For 12 crystals that contain copper, the elastic constant C44 and longitudinal speed of sound shown below come from calculations with SevenNet-l3i5, run in SevenNet.

```
crystal             C44 (GPa)  longitudinal speed of sound (km/s)
GaCuSO (P3m1)            20.9                                 4.4
Cu3Si4O12 (Im-3)        146.5                                 9.0
LiBeCuIr (F-43m)         86.3                                 5.1
Al2CuSe4 (spinel)        30.8                                 4.5
BaCu3Ru4O12 (Im-3)       58.3                                 6.5
Cu2PtIr (R3m)            50.7                                 4.5
Lu4Zn2CuIr (R-3m)        22.9                                 3.2
AlCoNiCu (I-4m2)         98.8                                 6.1
HfCu2HgS4 (I-42m)        20.9                                 3.6
MgAl4CuO8 (F-43m)       101.0                                 8.5
ScHfTiCuO6 (R3)          40.6                                 5.8
CuScO2 (R-3m)            17.4                                 6.4
```

Cu3Si4O12 tops the list for longitudinal speed of sound with 9.0 km/s, while Lu4Zn2CuIr comes last with 3.2 km/s. As a rule, elastic constant C44 and longitudinal speed of sound rise together in this table. Cu2PtIr and CuScO2 go against this tendency. Cu2PtIr has the higher elastic constant C44 (50.7 GPa against 17.4 GPa), yet its longitudinal speed of sound is lower than that of CuScO2: 4.5 km/s compared with 6.4 km/s. The 6 crystals that contain oxygen have a mean longitudinal speed of sound of 6.8 km/s, the others one of 4.5 km/s.